## Calculated band gap, mean nearest-neighbour distance and electron affinity for films that contain phosphorus

We calculated band gap, mean nearest-neighbour distance and electron affinity for 7 films that contain phosphorus. All values come from WC calculations carried out in SIESTA 5.4.2.

```
crystal,crystal structure,film,band gap (eV),mean nearest-neighbour distance (Å),electron affinity (eV)
InBP2(11-20),R3m,7.4 Å,0.61,2.106,4.387
Al3As2P(010),Imm2,6.0 Å,0.42,2.414,5.007
In2PN(11-20),P3m1,3.9 Å,1.73,2.184,3.673
Li2ZnCdP2(11-20),R3m,4.2 Å,1.60,2.454,2.453
LiZnP(110),half-Heusler,18.3 Å,1.11,2.449,2.890
GaIn2P3(100),I-4m2,6.1 Å,0.38,2.470,4.672
GaInAsP(11-20),R3m,8.1 Å,1.21,2.451,3.817
```

The largest electron affinity in the table belongs to Al3As2P(010) (5.007 eV), the smallest to Li2ZnCdP2(11-20) (2.453 eV). Crystals with a larger band gap tend to have a smaller electron affinity, though not in every case. The comparison of Al3As2P(010) with GaIn2P3(100) runs against the tendency: the band gap of Al3As2P(010) is larger (0.42 eV against 0.38 eV), whereas its electron affinity is larger (5.007 eV against 4.672 eV).